## Distance to the site's neighbours and substitution energy of iodine-doped crystals

We ran PBEsol calculations in VASP on 15 iodine-doped crystals, and the table shows the resulting distance to the site's neighbours and substitution energy.

| crystal | crystal structure | defect | mean distance to neighbours (Å) | substitution energy (eV) |
|---|---|---|---|---|
| Be3CdSe3S | R3m | I-doped, cell of 32 atoms | 2.6533 | 2.793 |
| Sb4Te3Se3 | P-1 | I-doped, cell of 30 atoms | 3.1699 | 0.050 |
| Pb2TeS | P4/mmm | I-doped, cell of 32 atoms | 3.1921 | −0.001 |
| PbBrF | P4/nmm | I-doped, cell of 24 atoms | 3.4842 | 0.539 |
| Cd4Te3Se | P-43m | I-doped, cell of 32 atoms | 3.0621 | 0.670 |
| Cd5HgTe3S3 | P3m1 | I-doped, cell of 36 atoms | 3.0206 | −0.028 |
| Cs2AgBiBr6 | Fm-3m | I-doped, cell of 30 atoms | 2.9059 | 0.427 |
| PdSeS | P2_1/c | I-doped, cell of 24 atoms | 2.7636 | 0.774 |
| Al2Se3 | Cc | I-doped, cell of 30 atoms | 2.6518 | 1.657 |
| MgCdS2 | P4/mmm | I-doped, cell of 32 atoms | 2.8958 | 1.289 |
| MgHgTeSe | R3m | I-doped, cell of 32 atoms | 3.0464 | −0.069 |
| Se | P3_121 | I-doped, cell of 27 atoms | 2.8214 | 0.750 |
| Mg4TeS3 | P3m1 | I-doped, cell of 32 atoms | 2.9979 | 0.734 |
| ZnGeCS | I2_12_12_1 | I-doped, cell of 32 atoms | 2.7000 | 2.157 |
| In4SeS3 | Pm | I-doped, cell of 32 atoms | 3.0265 | 0.745 |

The distance to the site's neighbours ranges from 2.6518 Å for I-doped Al2Se3 up to 3.4842 Å for I-doped PbBrF. There is a general tendency for the distance to the site's neighbours to be smaller in crystals whose substitution energy is higher, with some exceptions. One exception to this is I-doped PbBrF, which has a higher substitution energy than I-doped Cd5HgTe3S3 (0.539 eV against −0.028 eV), yet its distance to the site's neighbours of 3.4842 Å is larger than the 3.0206 Å of I-doped Cd5HgTe3S3. A further exception is found in I-doped In4SeS3 and I-doped Cs2AgBiBr6, where I-doped In4SeS3 has the higher substitution energy of the two (0.745 eV versus 0.427 eV) while its distance to the site's neighbours (3.0265 Å) is larger than that of I-doped Cs2AgBiBr6 (2.9059 Å). Splitting the table helps here: the 6 crystals that contain tellurium reach a mean distance to the site's neighbours of 3.0815 Å, and the remaining ones 2.8781 Å.

We consider only neutral defects, with energies taken for atoms exchanged with the pure elements.